**Crystals that contain niobium compared by effective electron mass, band gap, mean nearest-neighbour distance and density**

For 15 crystals that contain niobium, the effective electron mass, band gap, mean nearest-neighbour distance and density were computed at the revTPSS level with VASP 6.6.1. The table gives the results.

| crystal | structure | electron mass (mₑ) | band gap (eV) | mean nearest-neighbour distance (Å) | density (g/cm³) |
|---|---|---|---|---|---|
| Rb3NbO8 | I-42m | 2.56 | 2.8 | 1.89 | 3.79 |
| Sr2NbAlO6 | I4/m | 0.88 | 2.9 | 2.09 | 5.39 |
| Na2TaNbO6 | Fm-3m | 0.40 | 2.0 | 2.15 | 5.53 |
| Sr2NbSbO6 | I4/m | 0.46 | 0.9 | 2.16 | 5.56 |
| Rb2TaNbO6 | Fm-3m | 0.39 | 1.7 | 2.19 | 6.75 |
| Nb4Co4Si3Ge | P-43m | 0.23 | 0.9 | 2.41 | 7.26 |
| Nb2Co2SiGe | P-4m2 | 0.24 | 1.0 | 2.42 | 7.63 |
| Nb4Co4SiGe3 | P-43m | 0.25 | 1.1 | 2.42 | 8.00 |
| NbCoGe | half-Heusler | 1.60 | 1.1 | 2.44 | 8.36 |
| NbFeAs | half-Heusler | 0.30 | 0.6 | 2.45 | 8.20 |
| Nb2Fe2SbAs | P-4m2 | 0.28 | 0.5 | 2.50 | 8.47 |
| Nb4Fe4Sb3As | P-43m | 0.28 | 0.5 | 2.52 | 8.60 |
| Na3NbS4 | I-43m | 1.14 | 1.9 | 2.53 | 2.66 |
| NbFeSb | half-Heusler | 0.31 | 0.6 | 2.56 | 8.73 |
| NbTl3Se4 | I-43m | 1.27 | 2.0 | 2.72 | 6.95 |

Crystals with a larger band gap mostly have a lower density. Compare Nb4Co4SiGe3 and Sr2NbSbO6: the band gap is 1.1 eV for Nb4Co4SiGe3 and 0.9 eV for Sr2NbSbO6, while the density is 8.00 g/cm³ and 5.56 g/cm³. Against the tendency, the density of Nb4Co4SiGe3 is higher. The mean band gap is 0.6 eV for the 4 crystals that contain iron and 1.7 eV for the remaining ones.

A calculation of this kind does not establish that a crystal can be made. Several of the crystals listed exist only on paper.